The table lists mean nearest-neighbour distance and surface energy for 11 films that contain niobium, calculated with PET-OMat-S in UPET 0.3.1.

```
crystal,crystal structure,film,mean nearest-neighbour distance (Å),surface energy (J/m²)
NbMoAs2(100),Imm2,8.3 Å,2.5780,1.7
Nb2AsP(010),Imm2,8.4 Å,2.5319,2.4
Nb4V2C3N3(100),C2/m,13.7 Å,2.0923,2.1
YNbPd(110),I4mm,11.4 Å,2.8048,1.2
NbZn3(111),Cu3Au type,6.8 Å,2.7097,1.7
TaNbN(100),P4/nmm,4.7 Å,2.0825,2.2
YNbSN2(11-20),P-6m2,5.5 Å,2.1336,0.9
Nb4N5(001),I4/m,8.6 Å,2.0715,1.1
Ta2Nb2CN3(11-20),P3m1,4.5 Å,2.1029,2.7
Nb4C3(11-20),R-3m,4.7 Å,2.1006,2.8
TaNbP4(010),Cm,6.5 Å,2.4006,1.7
```

YNbPd(110) has the largest mean nearest-neighbour distance in the table (2.8048 Å), and Nb4N5(001) has the smallest mean nearest-neighbour distance (2.0715 Å). A plot of surface energy against mean nearest-neighbour distance for these crystals would show scatter rather than a trend. For Nb4N5(001), the mean nearest-neighbour distance is 2.0715 Å and the surface energy is 1.1 J/m². For Nb4C3(11-20), they are 2.1006 Å and 2.8 J/m². The mean nearest-neighbour distances nearly agree, while the surface energies do not.